## Films that contain indium, calculated work function and mean nearest-neighbour distance

Set: 16 films that contain indium. Quantities: work function and mean nearest-neighbour distance. Source: PBEsol calculations in Quantum ESPRESSO.

```json
[
  {"crystal": "InAg(11-20)", "crystal structure": "P3m1", "film": "4.7 Å", "work function (eV)": 4.21, "mean nearest-neighbour distance (Å)": 2.7692},
  {"crystal": "GaInP2(110)", "crystal structure": "–", "film": "8 Å, Ga at the surface", "work function (eV)": 5.23, "mean nearest-neighbour distance (Å)": 2.5017},
  {"crystal": "Sc2InN3(100)", "crystal structure": "C2/m", "film": "14.4 Å", "work function (eV)": 4.08, "mean nearest-neighbour distance (Å)": 2.1936},
  {"crystal": "Sc2AlIn3As2N4(010)", "crystal structure": "–", "film": "10 Å, As at the surface", "work function (eV)": 4.87, "mean nearest-neighbour distance (Å)": 2.1859},
  {"crystal": "Zn2InCdPt4(110)", "crystal structure": "–", "film": "8 Å, In at the surface", "work function (eV)": 4.67, "mean nearest-neighbour distance (Å)": 2.6563},
  {"crystal": "In2Hg(100)", "crystal structure": "I4/mmm", "film": "8.6 Å", "work function (eV)": 4.06, "mean nearest-neighbour distance (Å)": 3.1361},
  {"crystal": "BaAl2In2(010)", "crystal structure": "Imm2", "film": "9.5 Å", "work function (eV)": 3.67, "mean nearest-neighbour distance (Å)": 2.9148},
  {"crystal": "In3Ni2(0001)", "crystal structure": "P-3m1", "film": "5.3 Å", "work function (eV)": 4.35, "mean nearest-neighbour distance (Å)": 2.6500},
  {"crystal": "In2Cu(010)", "crystal structure": "C2/m", "film": "6.9 Å", "work function (eV)": 4.32, "mean nearest-neighbour distance (Å)": 2.5683},
  {"crystal": "In4CuAg(100)", "crystal structure": "I422", "film": "10.2 Å", "work function (eV)": 4.06, "mean nearest-neighbour distance (Å)": 2.7167},
  {"crystal": "In2Ag(0001)", "crystal structure": "–", "film": "7 Å, In at the surface", "work function (eV)": 3.74, "mean nearest-neighbour distance (Å)": 2.8521},
  {"crystal": "Ti9Ga2In(0001)", "crystal structure": "–", "film": "7 Å, Ga at the surface", "work function (eV)": 4.31, "mean nearest-neighbour distance (Å)": 2.8299},
  {"crystal": "Sc2In(11-20)", "crystal structure": "P6_3/mmc", "film": "10.0 Å", "work function (eV)": 3.84, "mean nearest-neighbour distance (Å)": 2.9634},
  {"crystal": "In2Au(110)", "crystal structure": "antifluorite", "film": "11.6 Å", "work function (eV)": 4.36, "mean nearest-neighbour distance (Å)": 2.8095},
  {"crystal": "In2Bi(11-20)", "crystal structure": "P6_3/mmc", "film": "8.1 Å", "work function (eV)": 3.77, "mean nearest-neighbour distance (Å)": 3.1345},
  {"crystal": "In2Ni(101)", "crystal structure": "I4/mcm", "film": "10.3 Å", "work function (eV)": 4.30, "mean nearest-neighbour distance (Å)": 2.6014}
]
```

The work function spans from 3.67 eV for BaAl2In2(010) to 5.23 eV for GaInP2(110). A larger mean nearest-neighbour distance usually goes with a smaller work function in this table. Not all pairs follow the trend. In2Au(110) has a larger mean nearest-neighbour distance than Sc2InN3(100) (2.8095 Å vs. 2.1936 Å). Its work function is larger, though: 4.36 eV vs. 4.08 eV.